This entry records calculated volume per atom, effective electron mass and shear modulus for 13 crystals of space group P-3m1. All values were obtained with PBEsol as implemented in VASP.

| crystal | volume per atom (Å³) | electron mass (mₑ) | shear modulus (GPa) |
|---|---|---|---|
| CsKBr2 | 40.59 | 0.369 | 6.1 |
| Ba3SeS2 | 32.81 | 0.416 | 24.8 |
| K2BaS2 | 31.67 | 0.324 | 13.8 |
| Y2Se3 | 25.81 | 0.380 | 14.5 |
| SrCa2S3 | 23.80 | 0.397 | 38.8 |
| CaMg2P2 | 21.15 | 0.395 | 43.5 |
| Si2Ge | 20.86 | 0.274 | 58.9 |
| YBiO3 | 14.25 | 0.561 | 40.0 |
| ScIn2Cu3O6 | 13.32 | 0.503 | 39.8 |
| ScIn2N3 | 12.11 | 0.157 | 109.9 |
| ScAlCu2O4 | 11.28 | 0.599 | 56.5 |
| Sc2O3 | 10.87 | 0.917 | 41.0 |
| Mg4ZnCdO6 | 10.01 | 0.360 | 89.0 |

- ScIn2N3 shows the highest shear modulus, 109.9 GPa, whereas CsKBr2 shows the lowest, 6.1 GPa.
- On the whole, the volume per atom is smaller where the shear modulus is higher, though the tendency is not strict.
- Comparing CaMg2P2 with ScIn2Cu3O6 gives a counterexample. The shear modulus is higher for CaMg2P2 (43.5 GPa against 39.8 GPa), while the volume per atom is larger (21.15 Å³ against 13.32 Å³).